This table lists the outward shift of the neighbours, density of states near the Fermi level and defect formation energy of 14 point defects in crystals that contain tin. All values were calculated with PBEsol in GPAW 26.7.0.

\begin{tabular}{lrrrrr}
\hline
crystal & crystal structure & defect & mean outward shift of neighbours (Å) & DOS within 0.4 eV of the Fermi level (states/eV per atom) & defect formation energy (eV) \\
\hline
SiGeSn & P3m1 & Sn-on-Si antisite (next to 4 Sn), cell of 24 atoms & 0.140 & 0.070 & 0.13 \\
Si3GeSn2 & P3m1 & Si-on-Sn antisite (next to 3 Ge and 1 Si), cell of 24 atoms & -0.159 & 0.076 & -0.14 \\
Si2Ge3Sn & P3m1 & Si-on-Ge antisite (next to 4 Si), cell of 24 atoms & -0.036 & 0.101 & 0.04 \\
Si3GeSnC3 & P3m1 & Si-on-C antisite (site 3 of 3), cell of 32 atoms & 0.236 & 0.146 & 1.42 \\
Si4Ge4SnC & Cm & Si vacancy (site 3 of 4), cell of 29 atoms & -0.531 & 0.154 & 0.96 \\
Ge3Sn & P3m1 & Sn-on-Ge antisite (site 5 of 6), cell of 32 atoms & 0.106 & 0.173 & 0.17 \\
Ge5Sn & P3m1 & Ge vacancy (site 4 of 5), cell of 23 atoms & -0.439 & 0.245 & 2.23 \\
Ge5Sn3 & R3m & Sn vacancy (site 1 of 3), cell of 31 atoms & -0.486 & 0.250 & 2.36 \\
ZnSnTeC & R3m & Te-on-Zn antisite, cell of 28 atoms & 0.805 & 0.253 & 2.73 \\
Si3Ge2Sn & P3m1 & Sn vacancy, cell of 23 atoms & -0.506 & 0.270 & 1.63 \\
GeSn & P3m1 & Sn vacancy (next to 4 Ge), cell of 31 atoms & -0.721 & 0.272 & 1.63 \\
Ti2SnCN2 & P3m1 & N vacancy (next to 6 Ti), cell of 23 atoms & 0.083 & 0.347 & 3.89 \\
Ca2Ge2Sn & P4/mbm & Ca vacancy, cell of 29 atoms & -0.025 & 0.452 & 2.97 \\
FeRu2Sn & Heusler & Fe-on-Sn antisite, cell of 32 atoms & -0.102 & 0.819 & 1.13 \\
\hline
\end{tabular}

Of all crystals here, the Te-on-Zn antisite in ZnSnTeC has the largest outward shift of the neighbours: 0.805 Å. The Sn vacancy in GeSn has the smallest outward shift of the neighbours: −0.721 Å. There is no clear link between the density of states near the Fermi level and the outward shift of the neighbours here. Compare the Sn vacancy in Ge5Sn3 with the Te-on-Zn antisite in ZnSnTeC. The density of states near the Fermi level is almost equal (0.250 states/eV per atom and 0.253 states/eV per atom). The outward shift of the neighbours is not: −0.486 Å for the Sn vacancy in Ge5Sn3, 0.805 Å for the Te-on-Zn antisite in ZnSnTeC. A note on the defects: they carry no charge, and their energies assume atoms are exchanged with the pure elements.